# Crystals that contain tin: mean nearest-neighbour distance and density

We calculated the mean nearest-neighbour distance and density of 14 crystals that contain tin with PET-OMat-S, using UPET 0.3.1. The values are collected below. The mean atomic mass is not a calculated result. It follows from the formula.

```
crystal              mean nearest-neighbour distance (Å)  density (g/cm³)  mean atomic mass (u)
Hf5CuSn3 (P6_3/mcm)                                 2.81           11.755                   146
Sc4Au4GeSn3 (P-43m)                                 2.78            8.607                   116
Ge3SnTe4 (Cmmm)                                     3.02            6.164                   106
CdSnSe2 (R-3m)                                      2.93            6.241                    97
Cd2GeSnAs4 (I-42m)                                  2.57            5.301                    89
TiSn (P-3m1)                                        2.78            5.646                    83
Sn2C (antifluorite)                                 2.75            6.467                    83
SnP (P6_3/mmc)                                      2.71            4.707                    75
Si5Sn2Pb (Pm)                                       2.46            4.626                    73
Li4InAuSn2 (R-3m)                                   2.80            6.501                    72
TiNi2Sn (Heusler)                                   2.65            8.257                    71
WSnO4 (I4_1md)                                      2.07            8.132                    61
Hf4Zn3SnO12 (Im-3)                                  2.11            8.311                    61
GeSnO4 (I-4m2)                                      1.94            5.629                    43
```

Sorting by mean nearest-neighbour distance roughly sorts by mean atomic mass too: a larger mean nearest-neighbour distance mostly goes with a higher mean atomic mass. Li4InAuSn2 and Cd2GeSnAs4 break the pattern. Li4InAuSn2 has the larger mean nearest-neighbour distance, 2.80 Å to 2.57 Å, but its mean atomic mass is lower, 72 u to 89 u. Close in mean nearest-neighbour distance (2.81 Å against 2.78 Å), Hf5CuSn3 and TiSn still differ clearly in mean atomic mass (146 u against 83 u).